Listed: 11 sheets that contain selenium, with their work function and density of states near the Fermi level from LDA calculations in Quantum ESPRESSO. Structures: relaxed with PBE+D3(BJ) before these calculations.

```
crystal                      form  work function (eV)  DOS within 0.2 eV of the Fermi level (states/eV per atom)
TiSnSe4                  2 layers               5.958                                                       0.24
NbSe2                    5 layers               5.858                                                       0.88
NbMoSe4                  2 layers               5.773                                                       0.67
TaMoSe4                  2 layers               5.697                                                       0.60
TaSe2     turned 180°, Se over Se               5.674                                                       0.82
TiSe2                    4 layers               5.633                                                       0.33
Sc2Te2Se                 2 layers               5.361                                                       0.12
VSeS                     2 layers               5.207                                                       0.75
HfTaSe4              single layer               5.092                                                       0.40
Mo3Se4                   2 layers               4.977                                                       0.59
ReMoSe4                  2 layers               4.452                                                       0.43
```

The highest density of states near the Fermi level belongs to NbSe2, at 0.88 states/eV per atom. The lowest belongs to Sc2Te2Se, at 0.12 states/eV per atom. The density of states near the Fermi level does not follow the work function in any clear way. The work function of TaSe2, 5.674 eV, is close to that of TiSe2, 5.633 eV. Their densities of states near the Fermi level, 0.82 states/eV per atom and 0.33 states/eV per atom, are not.